# Table of density of states near the Fermi level, degree of spin polarisation near the Fermi level and maximum atomic spin moment for crystals that contain iron

Calculations with PBE in FLEUR gave the density of states near the Fermi level, degree of spin polarisation near the Fermi level and maximum atomic spin moment of the 7 crystals that contain iron shown below. Mean atomic masses are taken from the formulas, not from the calculations.

| crystal | structure | DOS within 0.2 eV of the Fermi level (states/eV per atom) | mean atomic mass (u) | degree of spin polarisation (%) | max. spin moment of an atom (μB) |
|---|---|---|---|---|---|
| FeCo2Ni | C2/m | 1.1 | 58 | 70 | 2.65 |
| Fe4Co3Ni | Cmmm | 1.0 | 57 | 69 | 2.81 |
| Mn2FeNi | P4/mmm | 0.9 | 56 | 37 | 3.40 |
| FeGe | P2_13 | 0.9 | 64 | 73 | 1.18 |
| FeAu7 | Im-3m | 0.8 | 179 | 54 | 3.06 |
| AlFeNi6 | P4/mmm | 0.8 | 54 | 45 | 2.89 |
| Fe3Co2Pd | P4/mmm | 0.7 | 65 | 57 | 2.91 |

Mn2FeNi shows the largest maximum atomic spin moment of the set, 3.40 μB, and FeGe the smallest, 1.18 μB. A higher degree of spin polarisation near the Fermi level generally goes with a smaller maximum atomic spin moment. FeAu7 and AlFeNi6 depart from this. FeAu7 has the higher degree of spin polarisation near the Fermi level (54 % against 45 %), yet its maximum atomic spin moment is larger (3.06 μB against 2.89 μB).